Elemental crystals: Poisson's ratio, elastic constant C44, bulk modulus and elastic constant C13

Below are PBE results for 10 elemental crystals. The calculations were run in GPAW and give the Poisson's ratio, elastic constant C44, bulk modulus and elastic constant C13 of each crystal.

| crystal | structure | Poisson's ratio | C44 (GPa) | bulk modulus (GPa) | C13 (GPa) |
|---|---|---|---|---|---|
| Si | P6_3/mmc | 0.219 | 48.37 | 88.67 | 34 |
| Cu | hcp | 0.343 | 41.17 | 137.18 | 85 |
| S | P3_221 | 0.256 | 1.20 | 7.04 | 2 |
| Au | hcp | 0.417 | 20.45 | 137.28 | 109 |
| Ca | P6_3/mmc | 0.295 | 6.64 | 17.44 | 7 |
| Se | P3_121 | 0.224 | 13.84 | 10.68 | 11 |
| Te | P3_121 | 0.213 | 30.39 | 21.65 | 21 |
| Pd | hcp | 0.404 | 26.01 | 168.09 | 121 |
| Si | R-3 | 0.187 | 61.37 | 80.08 | 39 |
| Te | P3_221 | 0.213 | 30.17 | 21.46 | 20 |

There is a tendency for elastic constant C13 and bulk modulus to move in the same direction. Crystals with a higher elastic constant C13 mostly show a higher bulk modulus. An example against the trend is Se. Its elastic constant C13 of 11 GPa exceeds the 7 GPa of Ca. Its bulk modulus of 10.68 GPa is nonetheless lower than that of Ca, which is 17.44 GPa. Of all crystals listed, Pd has the highest elastic constant C13 (121 GPa). S has the lowest elastic constant C13 (2 GPa).